A table of electronic permittivity and mean nearest-neighbour distance for crystals of four elements

This table collects calculated electronic permittivity and mean nearest-neighbour distance for 16 crystals of four elements, obtained with PBE in the unnamed code.

```
crystal     structure  electronic relative permittivity  mean nearest-neighbour distance (Å)
CsKPdBr4         Pmmm                             2.888                               2.8023
Ba3CaCl4F4       I4mm                             2.915                               2.7080
BaCaCl2F2        Imma                             2.925                               2.6613
Li3AgBrCl3       I4mm                             3.354                               2.5171
Cs2HgPdCl6     I4/mmm                             4.182                               2.6430
LiZnPS4           I-4                             4.804                               2.1645
Li3PSe2S2        Fmm2                             4.832                               2.2700
Ba3Nb2ZnO9      P-3m1                             5.104                               2.1782
HfTiGe2O8        Immm                             5.387                               1.9478
Zr2HfTiO8        Pmm2                             6.085                               2.0309
Sc3Al2GaN6         R3                             6.093                               1.9621
ZnHgSiS4          I-4                             6.200                               2.2419
ScAlB2N4        P-42m                             6.343                               1.7443
ZrHfTi2O8       P-4m2                             6.705                               1.9862
ScAlGaN3         C2/c                             7.934                               2.0833
Y3ScAl2N6          C2                             8.993                               2.1724
```

Crystals with a larger mean nearest-neighbour distance mostly have a lower electronic permittivity. Y3ScAl2N6 goes against this tendency: its mean nearest-neighbour distance is larger than that of HfTiGe2O8 (2.1724 Å against 1.9478 Å), yet its electronic permittivity is higher (8.993 against 5.387).